## Point defects in crystals that contain oxygen: change in volume per atom and maximum atomic spin moment

The table lists the change in volume per atom and maximum atomic spin moment of 16 point defects in crystals that contain oxygen. All values were calculated with HSE06 in the unnamed plane-wave code.

<table>
<tr><th>crystal</th><th>crystal structure</th><th>defect</th><th>change in volume (%)</th><th>max. spin moment of an atom (μB)</th></tr>
<tr><td>Y2Si2O7</td><td>P2_1/m</td><td>H-doped, cell of 44 atoms</td><td>−0.35</td><td>0.1</td></tr>
<tr><td>YGaO3</td><td>P6_3cm</td><td>P-doped, cell of 30 atoms</td><td>4.42</td><td>0.3</td></tr>
<tr><td>Li2O</td><td>antifluorite</td><td>Hg-doped, cell of 48 atoms</td><td>6.59</td><td>0.2</td></tr>
<tr><td>Ga2O3</td><td>C2/m</td><td>Cu-doped, cell of 30 atoms</td><td>0.06</td><td>1.1</td></tr>
<tr><td>ZrO2</td><td>P2_1/c</td><td>25% Ru</td><td>−2.17</td><td>1.3</td></tr>
<tr><td>MgSiO3</td><td>C2/c</td><td>Bi-doped, cell of 40 atoms</td><td>5.96</td><td>0.2</td></tr>
<tr><td>SiO2</td><td>P3_221</td><td>Be-doped, cell of 27 atoms</td><td>2.57</td><td>0.4</td></tr>
<tr><td>Na3InP2O8</td><td>C2/m</td><td>N-doped, cell of 42 atoms</td><td>0.80</td><td>0.6</td></tr>
<tr><td>Y2O3</td><td>C2/m</td><td>Si-doped, cell of 45 atoms</td><td>3.05</td><td>0.8</td></tr>
<tr><td>LiLa2FeO6</td><td>R-3</td><td>16.7% S</td><td>21.80</td><td>3.0</td></tr>
<tr><td>LiTaO3</td><td>R3c</td><td>12.5% Ga</td><td>−0.23</td><td>0.6</td></tr>
<tr><td>ZrSiO4</td><td>I4_1/amd</td><td>C-doped, cell of 36 atoms</td><td>1.32</td><td>0.9</td></tr>
<tr><td>SnO2</td><td>Pbcn</td><td>12.5% Mn</td><td>−3.06</td><td>2.8</td></tr>
<tr><td>Al4CO4</td><td>Cmc2_1</td><td>3.12% Pb</td><td>1.24</td><td>0.3</td></tr>
<tr><td>V2O5</td><td>C2/c</td><td>3.33% N</td><td>0.98</td><td>0.8</td></tr>
<tr><td>CaSnO3</td><td>R-3</td><td>Ga-doped, cell of 40 atoms</td><td>−0.86</td><td>0.3</td></tr>
</table>

LiLa2FeO6 with 16.7% S has the largest maximum atomic spin moment here, 3.0 μB. H-doped Y2Si2O7 has the smallest, 0.1 μB. The change in volume per atom and the maximum atomic spin moment show no clear relation in this table.